Calculated density of states near the Fermi level, work function, surface energy and maximum atomic spin moment for films with (100) faces

The table below lists the density of states near the Fermi level, work function, surface energy and maximum atomic spin moment of 12 films with (100) faces, calculated with PBE in VASP 6.6.1.

| crystal | crystal structure | film | DOS within 0.2 eV of the Fermi level (states/eV per atom) | work function (eV) | surface energy (J/m²) | max. spin moment of an atom (μB) |
|---|---|---|---|---|---|---|
| Ni3Pt2(100) | C2/m | 7.5 Å | 1.6 | 5.2 | 2.1 | 0.85 |
| MoO2(100) | P4_2/mnm | 11.7 Å | 0.4 | 4.7 | 1.2 | 1.83 |
| FeCoB2(100) | Pmn2_1 | 7.5 Å | 0.6 | 5.0 | 3.0 | 2.05 |
| MnAlGe(100) | P4/nmm | 9.7 Å | 0.5 | 4.6 | 1.4 | 2.74 |
| MnGaGe(100) | P4/nmm | 9.9 Å | 0.5 | 4.5 | 1.0 | 2.74 |
| FeNi(100) | C2/m | 8.3 Å | 1.0 | 4.8 | 1.9 | 2.80 |
| Mn2AlB2(100) | Cmmm | 8.7 Å | 0.5 | 4.5 | 3.1 | 2.86 |
| Fe2Co(100) | Fmmm | 7.1 Å | 1.0 | 3.9 | 2.5 | 2.94 |
| FeCo(100) | C2/m | 12.7 Å | 1.0 | 4.0 | 2.5 | 2.95 |
| VMnP(100) | P4/nmm | 3.5 Å | 1.2 | 4.3 | 2.2 | 3.26 |
| MnMo(100) | Cmmm | 9.3 Å | 1.0 | 3.8 | 2.5 | 3.61 |
| MnFeNi2(100) | I-4m2 | 7.1 Å | 1.0 | 4.3 | 2.1 | 3.85 |

The maximum atomic spin moment and the work function tend to run in opposite directions: where the maximum atomic spin moment is larger, the work function is usually smaller. Compare MnFeNi2(100) and Fe2Co(100): the maximum atomic spin moment is 3.85 μB for MnFeNi2(100) and 2.94 μB for Fe2Co(100), so MnFeNi2(100) has the larger maximum atomic spin moment. Its work function, however, is larger: 4.3 eV against 3.9 eV.